Calculations with PBE in CP2K give the band gap and effective electron mass shown here. The set holds 11 crystals that contain chlorine. The geometry was not relaxed here. That step used PBE+D3(BJ) beforehand. Mean atomic mass needs no calculation. The formula alone gives it. Measured band gaps are usually larger than those calculated with PBE.

```
crystal,structure,mean atomic mass (u),band gap (eV),electron mass (mₑ)
TaNbBr5Cl3,P1,78.0,0.869,1.9
Nb2BiSbCl16,C2,54.2,1.560,2.2
NbBr2Cl2,Cm,64.7,0.881,1.6
LaVAs2Cl2,Pm,68.4,0.329,0.5
HfCdCl6,R3,63.0,3.667,1.4
ScVCl8,P2,37.9,0.505,2.7
TaSbCl8,Cmmm,58.6,1.118,0.5
ScTaCl8,P2,51.0,1.982,2.7
TiCl4,P2/c,37.9,2.359,4.1
YTaBr2Cl6,P1,64.2,1.568,2.2
Hf2BrN2Cl,R3m,83.4,2.024,1.0
```

Band gap spans from 0.329 eV for LaVAs2Cl2 to 3.667 eV for HfCdCl6. So HfCdCl6 has the largest band gap and LaVAs2Cl2 the smallest band gap. Effective electron mass and band gap do not follow each other in any clear way in this set.